Survey of density and linear thermal expansion coefficient at 300 K in crystals of three elements

For this screening we calculated the density and linear thermal expansion coefficient at 300 K of 11 crystals of three elements using PBEsol as implemented in VASP 6.6.1, and the results are collected in the table.

| crystal | density (g/cm³) | linear thermal expansion at 300 K (×10⁻⁶/K) |
|---|---|---|
| La3AlN (Pm-3m) | 6.0 | 7 |
| Ga3Sb2P (Imm2) | 5.3 | 6 |
| In4Sb3P (P-43m) | 5.5 | 5 |
| LuInPd2 (Heusler) | 11.5 | 14 |
| Sc2AgRh (P4/mmm) | 7.1 | 13 |
| LaSnPb2 (P4/mmm) | 9.9 | 17 |
| La4PS3 (Pm-3m) | 5.7 | 9 |
| ScCu2Si2 (I4/mmm) | 5.3 | 11 |
| Al6AsN5 (P31m) | 3.6 | 4 |
| Li2GaPt (F-43m) | 8.6 | 16 |
| B2PN (P-4m2) | 3.2 | 3 |

- There is a general tendency for a higher density to come with a larger linear thermal expansion coefficient at 300 K, with some exceptions.
- Not every crystal fits, though. ScCu2Si2 has a linear thermal expansion coefficient at 300 K of 11 ×10⁻⁶/K against 7 ×10⁻⁶/K for La3AlN, but its density, at 5.3 g/cm³, is lower than the 6.0 g/cm³ of La3AlN.
- LaSnPb2 stands out with the largest linear thermal expansion coefficient at 300 K in the table (17 ×10⁻⁶/K), and B2PN has the smallest linear thermal expansion coefficient at 300 K (3 ×10⁻⁶/K).
- The 3 crystals that contain nitrogen have a mean linear thermal expansion coefficient at 300 K of 5 ×10⁻⁶/K, compared with 11 ×10⁻⁶/K for the rest.